Survey of mean nearest-neighbour distance, formation energy, Debye temperature and shear modulus in crystals that contain aluminium

Here are 17 crystals that contain aluminium with their mean nearest-neighbour distance, formation energy, Debye temperature and shear modulus. Every value was computed with PET-OMat-S, and the runs were done in UPET 0.3.1.

| crystal | structure | mean nearest-neighbour distance (Å) | formation energy (eV/atom) | elastic Debye temperature (K) | shear modulus (GPa) |
|---|---|---|---|---|---|
| Al2GaIn5Te8 | C2 | 2.850 | −0.34 | 153 | 12 |
| AlInAg2Se4 | P2_1 | 2.490 | −0.45 | 178 | 13 |
| AlGaIn2Sb2As2 | Pmm2 | 2.620 | −0.19 | 242 | 26 |
| AlCuSn | Ima2 | 2.680 | 0.01 | 247 | 24 |
| Al3InSbAsP2 | Pmm2 | 2.475 | −0.36 | 341 | 34 |
| Al3Ni3Ru2 | Pmm2 | 2.493 | −0.40 | 407 | 60 |
| AlCoCu | Imma | 2.487 | −0.07 | 411 | 54 |
| TaAlRu2 | Heusler | 2.678 | −0.72 | 439 | 121 |
| Al2AsP | R-3m | 2.566 | −0.27 | 456 | 48 |
| Al2CoNi | P4/mmm | 2.487 | −0.62 | 488 | 67 |
| Ta2NbAl9 | Fmmm | 2.728 | −0.36 | 507 | 91 |
| ScAl2GaIn2N6 | Cm | 1.986 | −0.78 | 521 | 69 |
| Al4CoRh2Ru | P4mm | 2.550 | −0.86 | 531 | 107 |
| TiAl4Co6Mo | I4/mmm | 2.484 | −0.45 | 531 | 94 |
| LiAlS2 | R-3m | 2.479 | −1.23 | 546 | 44 |
| Y2ScAl2N5 | C2/m | 2.102 | −1.43 | 622 | 89 |
| Al4GaN5 | R3m | 1.909 | −1.26 | 841 | 121 |

At the top of the range, the Debye temperature of Al4GaN5 is highest, at 841 K. At the bottom sits Al2GaIn5Te8, with 153 K. As a rule, though not without exceptions, a crystal with a higher Debye temperature in this table also has a higher shear modulus. An exception to this trend shows up with LiAlS2 and TaAlRu2. Although LiAlS2 has the higher Debye temperature of the two (546 K against 439 K), its shear modulus is lower, at 44 GPa against 121 GPa. For the 3 entries that contain nitrogen, the mean Debye temperature comes to 661 K, while the remaining crystals average 391 K.